Films that contain selenium, calculated band gap, ionisation energy and electron affinity

CP2K calculations with rev-vdW-DF2 provided the band gap, ionisation energy and electron affinity of the 8 films that contain selenium in the table. Structural relaxation preceded these calculations and was performed with PBE.

```
crystal          crystal structure                     film  band gap (eV)  ionisation energy (eV)  electron affinity (eV)
TlBiSeS(100)                  C2/m                   15.1 Å           0.80                   4.443                    3.65
KSbSe2(001)                   P2/c                    6.3 Å           1.04                   5.005                    3.97
Zn4CdSe5(11-20)                R3m                    6.2 Å           1.67                   5.835                    4.17
GaCuSe2(110)                 I-42d                    8.0 Å           0.97                   5.189                    4.22
Ge3TeSeS(010)                   Cm                    4.0 Å           0.92                   5.193                    4.28
InAuTeSe(11-20)                R3m                    9.1 Å           0.64                   5.296                    4.66
ZrHfSeO3(010)                    –  10 Å, Se at the surface           1.91                   6.663                    4.76
LiSbSe2(010)                P2_1/m                    8.6 Å           0.55                   5.349                    4.80
```

Where the ionisation energy is higher, the electron affinity is mostly larger too. Zn4CdSe5(11-20) departs from this tendency: its ionisation energy is higher than that of Ge3TeSeS(010) (5.835 eV against 5.193 eV), yet its electron affinity is smaller (4.17 eV against 4.28 eV).